This table contains calculated values of work function and density of states near the Fermi level for 8 films with (010) faces. All calculations were done in CP2K using PBE. The calculations used crystal structures relaxed with PBEsol.

```
crystal        crystal structure    film  work function (eV)  DOS within 0.2 eV of the Fermi level (states/eV per atom)
NiPtGe2(010)              P2_1/c  11.9 Å                 4.7                                                       0.35
TiSiGe(010)               P2_1/c   9.8 Å                 3.9                                                       0.61
CoNiB2(010)                 Amm2   4.3 Å                 4.8                                                       0.62
WP2(010)                  Cmc2_1   5.6 Å                 5.1                                                       0.76
WMo2(010)                   Fmmm   6.7 Å                 4.8                                                       0.89
HfMoSi(010)                 Pnma   5.2 Å                 4.0                                                       0.91
TaVH(010)                     Cm   4.8 Å                 3.6                                                       1.00
CoNiSiGe(010)             Pmn2_1   5.3 Å                 4.8                                                       1.08
```

Of all crystals in the table, WP2(010) has the largest work function, at 5.1 eV. TaVH(010) has the smallest, at 3.6 eV. A clear trend of the density of states near the Fermi level with the work function is not found for these crystals. The mean work function is 4.8 eV for the 3 crystals that contain nickel and 4.3 eV for all other crystals in the table.